Point defects in crystals that contain silicon: defect formation energy, maximum shift of a host atom and density of states near the Fermi level

For 9 point defects in crystals that contain silicon, defect formation energy, maximum shift of a host atom and density of states near the Fermi level as calculated with PBEsol using VASP 6.6.1.

| crystal | crystal structure | defect | defect formation energy (eV) | max. shift of a host atom (Å) | DOS within 0.4 eV of the Fermi level (states/eV per atom) |
|---|---|---|---|---|---|
| NaAlSi | P4/nmm | H interstitial, +0.75% biaxial strain in the (001) plane, cell of 25 atoms | 0.4 | 0.289 | 0.175 |
| Si9SnC2 | Cm | C vacancy (next to 4 Si), cell of 35 atoms | 0.5 | 1.397 | 0.164 |
| CoNiSi4 | R-3m | Co-on-Si antisite (4-fold site), cell of 24 atoms | 1.3 | 0.063 | 0.389 |
| TiWSi4 | F222 | Si vacancy (next to 9 Si, 3 Ti and 2 W), cell of 35 atoms | 1.7 | 0.169 | 0.337 |
| LaSi | Pnma | Si vacancy, cell of 31 atoms | 2.3 | 0.096 | 0.870 |
| ZrTiSi4 | P2/c | Si vacancy (next to 5 Si, 1 Ti and 4 Zr), cell of 35 atoms | 2.6 | 0.150 | 0.437 |
| CoSi2 | fluorite | Si-on-Co antisite, cell of 24 atoms | 3.2 | 0.144 | 0.248 |
| Ta2Si3C5 | R3m | Si vacancy (site 1 of 3), cell of 39 atoms | 4.6 | 0.193 | 0.299 |
| MoSi3C4 | P3m1 | Si vacancy (site 3 of 3), cell of 31 atoms | 5.7 | 0.206 | 0.277 |

Where density of states near the Fermi level is higher, maximum shift of a host atom is mostly smaller. An exception is the Si vacancy in TiWSi4: its density of states near the Fermi level is higher than that of the Si-on-Co antisite in CoSi2 (0.337 states/eV per atom against 0.248 states/eV per atom), yet its maximum shift of a host atom is larger (0.169 Å against 0.144 Å). The Si vacancy in LaSi tops the table in density of states near the Fermi level with 0.870 states/eV per atom, and the C vacancy in Si9SnC2 comes last with 0.164 states/eV per atom.

Neutral defects only, with energies taken relative to the pure elements as the source and sink of atoms.